For 10 point defects in crystals that contain arsenic, we calculated the distance to the site's neighbours and change in volume per atom. The calculations used r2SCAN+D3(BJ) and were carried out in the unnamed plane-wave code.

\begin{tabular}{lrrrr}
\hline
crystal & crystal structure & defect & mean distance to neighbours (Å) & change in volume (\%) \\
\hline
InAs & zinc blende & Pt-doped, cell of 32 atoms & 2.4324 & -1.349 \\
Al6SbAs5 & P3m1 & Si-doped, cell of 48 atoms & 2.4195 & -0.424 \\
GaB5As6 & Cm & Ge-doped, cell of 36 atoms & 2.0798 & -0.265 \\
Al2AsP & P3m1 & Se-doped, cell of 48 atoms & 2.5293 & 0.200 \\
Al4In3As4P3 & R3m & Ge-doped, cell of 56 atoms & 2.5306 & 0.376 \\
In4As3P & Cmm2 & 8.33\% Sn & 2.7377 & 1.341 \\
GaAs & zinc blende & Te-doped, cell of 54 atoms & 2.7560 & 2.208 \\
Al2In2Sb3As & Pm & Te-doped, cell of 32 atoms & 2.8373 & 2.417 \\
MgSnAs2 & R3m & Te-doped, cell of 28 atoms & 2.7768 & 2.490 \\
SrCuAs & P6\_3/mmc & 12.5\% Sn & 2.5381 & 2.724 \\
\hline
\end{tabular}

At the top of the change in volume per atom scale sits SrCuAs with 12.5% Sn, with 2.724 %. At the bottom sits Pt-doped InAs, with −1.349 %. Look down the table, and a pattern appears. A larger change in volume per atom generally goes with a larger distance to the site's neighbours. Compare Ge-doped GaB5As6 with Pt-doped InAs. The change in volume per atom is −0.265 % for Ge-doped GaB5As6 and −1.349 % for Pt-doped InAs. The distance to the site's neighbours is 2.0798 Å for Ge-doped GaB5As6 and 2.4324 Å for Pt-doped InAs. So Ge-doped GaB5As6 has the larger change in volume per atom but the smaller distance to the site's neighbours.